VASP was used with r2SCAN+rVV10 to calculate the band gaps of the 17 crystals of space group Cmc2_1 tabulated below. All structures were relaxed with PBEsol in an earlier step, and were not relaxed again for these calculations. Mean atomic mass depends only on the formula, so it is listed as given rather than computed.

```
crystal   mean atomic mass (u)  band gap (eV)
WSbP                       112           0.00
Ba2CdAs2                   107           0.78
MgHg2O3                     79           0.00
Cs2S3                       72           1.64
Ga3As2N                     62           1.14
Cs2VAgO4                    61           3.13
Cs2LiVO4                    48           4.39
Ga3P2N                      48           1.86
YGa2N3                      45           2.88
MnS                         43           2.08
Mg2CdS3                     43           3.20
AlGaInN3                    42           1.81
MgZn2O3                     34           2.11
Ti2SN2                      31           1.62
YAl2N3                      31           2.69
Na2FeO3                     25           0.69
Li2FeO3                     20           0.74
```

Ga3As2N (62 u) and Cs2VAgO4 (61 u) are almost matched in mean atomic mass, yet their band gap differs noticeably, at 1.14 eV and 3.13 eV respectively. Within this table, mean atomic mass and band gap show no clear relationship. Taking only the 3 crystals that contain caesium, the mean band gap comes to 3.05 eV. The other crystals give a mean of 1.54 eV.